**Volume per atom, elastic constant C13, elastic constant C11 and elastic constant C12 of crystals that contain indium**

The table lists volume per atom, elastic constant C13, elastic constant C11 and elastic constant C12 for 20 crystals that contain indium, calculated with PET-OMAD-S in UPET. Synthesizability is outside the scope of these calculations, and some of the crystals exist only on paper.

| crystal | volume per atom (Å³) | C13 (GPa) | C11 (GPa) | C12 (GPa) |
|---|---|---|---|---|
| In3As2P (I-4m2) | 27.27 | 45 | 98 | 25 |
| La6MgIn (P4/mmm) | 31.22 | 26 | 50 | 28 |
| CsIn4Se3 (P4/mmm) | 33.09 | 9 | 30 | 28 |
| Ga3In2AuBi6 (P3m1) | 33.67 | 32 | 54 | 29 |
| Al2InAs2P (I-4m2) | 23.62 | 53 | 118 | 33 |
| In4SbAs2P (R3m) | 29.00 | 31 | 87 | 35 |
| GaInSe2 (R-3m) | 22.51 | 39 | 80 | 37 |
| GaInAs2 (R3m) | 25.52 | 31 | 100 | 37 |
| AlInAs2 (R3m) | 25.48 | 34 | 104 | 40 |
| Al3In2As5 (R3m) | 24.95 | 34 | 106 | 41 |
| In2AuSn2 (I4/mmm) | 23.89 | 49 | 71 | 49 |
| InB3P4 (P-4m2) | 14.26 | 90 | 221 | 53 |
| AlGa5In2P8 (P3m1) | 21.45 | 37 | 127 | 53 |
| In3Au2Sn (R3m) | 23.63 | 60 | 83 | 60 |
| ScTaInC (P6_3mc) | 16.24 | 68 | 229 | 66 |
| InAg3Au3Sn (P-6m2) | 18.07 | 95 | 124 | 93 |
| ScGa2In3N6 (P3m1) | 13.91 | 94 | 224 | 108 |
| InBO3 (R-3c) | 10.51 | 106 | 320 | 134 |
| Al3InN4 (I4/mmm) | 9.53 | 161 | 356 | 160 |
| CrIn6O12 (R-3) | 11.98 | 116 | 3 | 331 |

- A higher elastic constant C11 is mostly accompanied by a smaller volume per atom.
- AlInAs2 and CrIn6O12 deviate from this tendency. AlInAs2 has the higher elastic constant C11 of the two (104 GPa against 3 GPa), yet its volume per atom is larger than that of CrIn6O12 (25.48 Å³ against 11.98 Å³).
- The largest value of elastic constant C11 is found for Al3InN4, the smallest for CrIn6O12. The two values are 356 GPa and 3 GPa.